For 14 point defects in crystals that contain mercury, the distance to the site's neighbours and change in volume per atom were calculated with LDA, using CP2K, and are listed below.

| crystal | crystal structure | defect | mean distance to neighbours (Å) | change in volume (%) |
|---|---|---|---|---|
| CdHg2Te3 | Imm2 | Bi-doped, cell of 30 atoms | 3.02 | 2.4 |
| HgZnTe2 | P3m1 | Cl-doped, cell of 36 atoms | 2.96 | 1.3 |
| CdHg2Te2Se | P3m1 | Br-doped, cell of 24 atoms | 2.94 | 2.4 |
| GaCuHg2Te4 | I-4 | Mg-doped, cell of 40 atoms | 2.77 | 2.0 |
| Cd3Hg3Se4S2 | P3m1 | 8.33% Sb | 2.70 | 0.9 |
| Zn3HgTe4 | Amm2 | 25% Sb | 2.64 | -1.3 |
| ZnHgTeS | Pmm2 | Sb-doped, cell of 32 atoms | 2.62 | -0.4 |
| CdHg3Se4 | P-42m | Mg-doped, −0.5% biaxial strain in the (001) plane, cell of 32 atoms | 2.58 | -0.4 |
| HgTe | zinc blende | As-doped, cell of 32 atoms | 2.55 | -1.7 |
| Cd3HgTe3S | P3m1 | 16.7% P | 2.55 | -4.2 |
| Na4HgP2 | R-3m | Se-doped, cell of 28 atoms | 2.52 | -0.4 |
| HgSe | zinc blende | 3.7% Al | 2.43 | -0.3 |
| Cd2HgS3 | Imm2 | Al-doped, −0.75% biaxial strain in the (001) plane, cell of 30 atoms | 2.27 | -0.6 |
| Cu2HgGeS4 | Pmn2_1 | Si-doped, cell of 32 atoms | 2.14 | -0.9 |

Of all entries, Bi-doped CdHg2Te3 has the largest distance to the site's neighbours (3.02 Å) and Si-doped Cu2HgGeS4 the smallest distance to the site's neighbours (2.14 Å). As a tendency, the crystals with the larger changes in volume per atom also have the larger distances to the site's neighbours. The tendency does not hold for HgSe with 3.7% Al compared with Zn3HgTe4 with 25% Sb. Although the change in volume per atom of HgSe with 3.7% Al is larger, at -0.3 % against -1.3 %, its distance to the site's neighbours of 2.43 Å is smaller than the 2.64 Å of Zn3HgTe4 with 25% Sb. For the 8 crystals that contain tellurium, the mean distance to the site's neighbours is 2.76 Å. The remaining entries average 2.44 Å.